Below are calculated values of the volume per atom and density for 12 crystals that contain germanium. The method throughout was rev-vdW-DF2, run in VASP. Unlike the other columns, the mean atomic mass is not a computed quantity but follows from the formula.

| crystal | volume per atom (Å³) | density (g/cm³) | mean atomic mass (u) |
|---|---|---|---|
| Nb3Ir3Si2GeSn (Pm) | 17.5 | 10.489 | 110.3 |
| Si3Ge2Pb3C4 (P3m1) | 17.8 | 6.993 | 74.9 |
| Ge2SnTeSe2 (P3m1) | 26.0 | 5.841 | 91.6 |
| GeSnSe2 (Pmc2_1) | 25.4 | 5.708 | 87.3 |
| Tl2GeI3Cl3 (R3m) | 32.5 | 5.495 | 107.6 |
| GeSe (Ibam) | 24.4 | 5.166 | 75.8 |
| Ge2TeS (Pmc2_1) | 24.7 | 5.129 | 76.2 |
| CuGe2SnO5 (P3m1) | 14.8 | 5.096 | 45.3 |
| GeO (Pbcm) | 15.2 | 4.829 | 44.3 |
| Zr2Si3GeC4 (P3m1) | 13.8 | 4.673 | 38.7 |
| Si3GeC2 (P3m1) | 14.0 | 3.580 | 30.2 |
| CdGe2Cl6 (P-3m1) | 25.4 | 3.420 | 52.3 |

Of the crystals listed, Tl2GeI3Cl3 has the largest volume per atom, at 32.5 Å³, whilst Zr2Si3GeC4 has the smallest, at 13.8 Å³. Taken across the table, the crystals with the higher mean atomic mass mostly show the larger volume per atom too.

Nb3Ir3Si2GeSn goes against this: its mean atomic mass is higher than that of CdGe2Cl6 (110.3 u against 52.3 u), yet its volume per atom is smaller (17.5 Å³ against 25.4 Å³). Averaged over the 4 crystals that contain silicon, the volume per atom is 15.8 Å³. For the remainder the average is 23.6 Å³.